### Point defects in crystals that contain gold: density of states near the Fermi level and change in volume per atom

We calculate the density of states near the Fermi level and change in volume per atom of 12 point defects in crystals that contain gold. We use PBEsol and run the calculations in Quantum ESPRESSO. The table below shows the results.

<table>
<tr><th>crystal</th><th>crystal structure</th><th>defect</th><th>DOS within 0.4 eV of the Fermi level (states/eV per atom)</th><th>change in volume (%)</th></tr>
<tr><td>Au</td><td>bcc</td><td>Cu-doped, cell of 32 atoms</td><td>0.278</td><td>-0.83</td></tr>
<tr><td>Cd3Au</td><td>Cu3Au type</td><td>Ga-doped, cell of 32 atoms</td><td>0.279</td><td>1.08</td></tr>
<tr><td>CuAu3</td><td>P4/mmm</td><td>Cd-doped, cell of 32 atoms</td><td>0.291</td><td>1.69</td></tr>
<tr><td>MgAu2</td><td>I4/mmm</td><td>11.1% Zn</td><td>0.299</td><td>-0.71</td></tr>
<tr><td>InAg3Au</td><td>R3m</td><td>25% Hg, +1.5% biaxial strain in the (0001) plane</td><td>0.306</td><td>0.84</td></tr>
<tr><td>Al2Au</td><td>antifluorite</td><td>Pt-doped, cell of 24 atoms</td><td>0.315</td><td>-0.61</td></tr>
<tr><td>Ga2InAu2</td><td>P6_3/mmc</td><td>8.33% Cd</td><td>0.324</td><td>0.63</td></tr>
<tr><td>RbIn6Au4</td><td>P-6m2</td><td>12.5% Cu</td><td>0.330</td><td>-1.50</td></tr>
<tr><td>CuAg4AuSn4</td><td>Pm</td><td>25% Pb</td><td>0.348</td><td>1.53</td></tr>
<tr><td>YAgAu4</td><td>F-43m</td><td>Cd-doped, cell of 24 atoms</td><td>0.469</td><td>0.66</td></tr>
<tr><td>AgAuPt2</td><td>P2/m</td><td>25% Ga</td><td>0.483</td><td>-0.93</td></tr>
<tr><td>TiAu2</td><td>I4/mmm</td><td>20% Zr, −0.8% biaxial strain in the (001) plane</td><td>0.605</td><td>1.45</td></tr>
</table>

Cu-doped Au shows the lowest density of states near the Fermi level, 0.278 states/eV per atom. TiAu2 with 20% Zr shows the highest, 0.605 states/eV per atom. We find no clear link between the density of states near the Fermi level and the change in volume per atom in these crystals. A similar density of states near the Fermi level does not mean a similar change in volume per atom. Ga2InAu2 with 8.33% Cd has 0.324 states/eV per atom and RbIn6Au4 with 12.5% Cu has 0.330 states/eV per atom, but the change in volume per atom is 0.63 % for Ga2InAu2 with 8.33% Cd and -1.50 % for RbIn6Au4 with 12.5% Cu.